Table of density and volume per atom for crystals of space group I4mm

For 7 crystals of space group I4mm, the table shows the density and volume per atom. These were obtained from MACE-MPA-0 calculations in MACE. The column with the mean atomic mass is not a computed result. It is derived from the formula.

| crystal | mean atomic mass (u) | density (g/cm³) | volume per atom (Å³) |
|---|---|---|---|
| SnPbSeO2 | 87.38 | 8.1 | 18.0 |
| CdSnO2 | 65.78 | 5.8 | 18.8 |
| SrMnOsO4 | 56.68 | 7.2 | 13.1 |
| CoIrRuSi6 | 57.86 | 6.6 | 14.5 |
| LuNiPtSi2 | 96.98 | 10.2 | 15.9 |
| ZrNbVN3 | 46.18 | 7.0 | 10.9 |
| La4Zn8As3PC4 | 69.12 | 6.1 | 18.9 |

The table shows a link between the two properties. A higher mean atomic mass mostly comes with a larger volume per atom. The tendency fails for LuNiPtSi2 and CdSnO2. Of the two, LuNiPtSi2 has the higher mean atomic mass, with 96.98 u against 65.78 u. But the volume per atom of LuNiPtSi2 is smaller: 15.9 Å³ against 18.8 Å³. At the top of the range in volume per atom stands La4Zn8As3PC4, with 18.9 Å³. At the bottom stands ZrNbVN3, with 10.9 Å³. Whether each crystal can be made is not settled by such calculations. Some of them exist only on paper.